## Calculated work function and density of states near the Fermi level for films that contain silicon

The table below holds work function and density of states near the Fermi level for 10 films that contain silicon. All values were calculated with r2SCAN using VASP 6.6.1. Input structures: relaxed with PBEsol.

| crystal | crystal structure | film | work function (eV) | DOS within 0.2 eV of the Fermi level (states/eV per atom) |
|---|---|---|---|---|
| CoNi2Si6(10-10) | P-3m1 | 13.1 Å | 4.88 | 0.26 |
| Pd2SiGe(100) | Pmn2_1 | 6.9 Å | 4.53 | 0.34 |
| Pt2SiGe(001) | – | 11 Å, Si at the surface | 4.64 | 0.35 |
| NiSi(001) | P2_13 | 6.7 Å | 4.66 | 0.36 |
| CaSi2(11-20) | R-3m | 5.8 Å | 3.69 | 0.42 |
| CaSi(100) | Cmcm | 11.2 Å | 3.63 | 0.42 |
| CoSi2(110) | fluorite | 9.4 Å | 4.95 | 0.52 |
| HfTiSiC(100) | Pmn2_1 | 4.6 Å | 3.26 | 0.57 |
| HfSi2(100) | Cmcm | 7.3 Å | 4.68 | 0.61 |
| NbSi2(0001) | P6_222 | 10.9 Å | 4.06 | 0.72 |

Density of states near the Fermi level versus work function: no discernible pattern. Work function is almost the same for Pt2SiGe(001) and HfSi2(100), 4.64 eV and 4.68 eV. Density of states near the Fermi level differs clearly: 0.35 states/eV per atom and 0.61 states/eV per atom.